**Calculated mean nearest-neighbour distance, elastic constant C12 and formation energy of crystals that contain magnesium**

The table lists mean nearest-neighbour distance, elastic constant C12 and formation energy for 7 crystals that contain magnesium, calculated with r2SCAN in the unnamed code.

```
crystal    structure  mean nearest-neighbour distance (Å)  C12 (GPa)  formation energy (eV/atom)
LiMgC12       P6/mmm                                1.566        145                       0.009
Mg4TiSiO8      F-43m                                1.831        117                      -3.081
MgZn2O3         P3m1                                1.970        111                      -2.043
MgHfO3        P4/mbm                                2.099        148                      -3.069
Ca3MgO4       P4/mmm                                2.235         65                      -3.068
Sr3MgO4       P4/mmm                                2.306         61                      -2.789
Mg3InC         Pm-3m                                2.418         40                       0.071
```

Crystals whose mean nearest-neighbour distance is larger tend to have a lower elastic constant C12. This does not hold for MgHfO3 and Mg4TiSiO8. Although MgHfO3 has the larger mean nearest-neighbour distance (2.099 Å against 1.831 Å), its elastic constant C12 of 148 GPa is higher than the 117 GPa of Mg4TiSiO8. Of all entries, MgHfO3 has the highest elastic constant C12, at 148 GPa, and Mg3InC the lowest, at 40 GPa.